This table lists the transverse speeds of sound of 8 crystals of space group P1. The values were calculated with PET-OMat-S in UPET. The mean atomic mass is not a calculated result. It follows directly from the chemical formula.

```
crystal	transverse speed of sound (km/s)	mean atomic mass (u)
HfMn3Fe3Si5Ge	3.79	56
Al2TeSe2	2.10	68
BeCu2GeTeSe3	2.35	72
Ni2PtRuSi2Ge2	2.61	77
Mg3ZnGe2Sn2N8	3.84	40
In12Bi2SbAs3P6	2.07	97
Al2Ga4As3P3	3.26	54
Mg4SiGe3N8	4.74	28
```

- The transverse speed of sound ranges from 2.07 km/s for In12Bi2SbAs3P6 to 4.74 km/s for Mg4SiGe3N8.
- In most cases, a higher mean atomic mass goes with a lower transverse speed of sound.
- Comparing Ni2PtRuSi2Ge2 and Al2TeSe2 shows an exception. The mean atomic mass is higher for Ni2PtRuSi2Ge2 (77 u) than for Al2TeSe2 (68 u). The transverse speed of sound, however, is higher for Ni2PtRuSi2Ge2 (2.61 km/s) than for Al2TeSe2 (2.10 km/s).
- I split the table into two groups. The 5 crystals that contain germanium have a mean transverse speed of sound of 3.47 km/s. For the rest, the mean is 2.48 km/s.